This table collects calculated density of states near the Fermi level and work function for 11 films with (100) faces that contain platinum, obtained with PBEsol in the unnamed code.

| crystal | crystal structure | film | DOS within 0.2 eV of the Fermi level (states/eV per atom) | work function (eV) |
|---|---|---|---|---|
| Ta8Pt(100) | I4/mmm | 9.6 Å | 1.093 | 4.1 |
| AgAu2Pt3(100) | C2 | 9.3 Å | 0.855 | 5.6 |
| NiPtMo(100) | Imm2 | 5.4 Å | 0.787 | 4.9 |
| Co3PtGe4(100) | – | 11 Å, Pt at the surface | 0.523 | 5.2 |
| Co4Pd2Pt(100) | – | 10 Å, Pt at the surface | 1.092 | 5.3 |
| TiPt4Si2Ge(100) | – | 7 Å, Ti at the surface | 0.417 | 4.3 |
| AlCu3Pt4(100) | I4/mmm | 9.9 Å | 0.365 | 5.1 |
| PtRu3(100) | Imm2 | 6.8 Å | 1.312 | 4.9 |
| Zr3Co2PtB3C3(100) | – | 10 Å, Pt at the surface | 0.390 | 4.6 |
| Ti2NiPtSi2(100) | Pmn2_1 | 5.6 Å | 0.997 | 4.6 |
| PdPtSn8(100) | C222 | 9.6 Å | 0.431 | 4.3 |

The largest work function in the table belongs to AgAu2Pt3(100) (5.6 eV), the smallest to Ta8Pt(100) (4.1 eV). The density of states near the Fermi level does not follow the work function in any clear way here.